Mean nearest-neighbour distance, formation energy and density of crystals that contain titanium

For 9 crystals that contain titanium we calculated the mean nearest-neighbour distance, formation energy and density with r2SCAN, using VASP 6.6.1. The results are collected in the table below. Unlike the other columns, the mean atomic mass needs no calculation, since the formula alone determines it.

| crystal | structure | mean nearest-neighbour distance (Å) | formation energy (eV/atom) | mean atomic mass (u) | density (g/cm³) |
|---|---|---|---|---|---|
| Hf5TiMo2N4 | C2 | 2.11 | −1.1395 | 99 | 11.5 |
| Ti3Co3SiGe2 | P-6 | 2.40 | −0.6199 | 55 | 6.9 |
| HfTi2Pb3S9 | Cmmm | 2.49 | −1.0377 | 79 | 5.7 |
| ZrTiMo2Si8 | Pm | 2.49 | −0.3339 | 46 | 5.2 |
| Ti6V3WSi6 | P312 | 2.52 | −0.7551 | 50 | 5.7 |
| TiAl6Mo | Cmmm | 2.68 | −0.4148 | 38 | 4.2 |
| TiPt | P2_1/m | 2.68 | −1.0126 | 121 | 13.0 |
| Ba3ZrTi2Se9 | P4mm | 2.71 | −1.7323 | 87 | 5.3 |
| TiNb4Ru5 | P4/mmm | 2.71 | −0.3635 | 92 | 9.9 |

Knowing the mean nearest-neighbour distance of a crystal in this set does not tell you much about its density.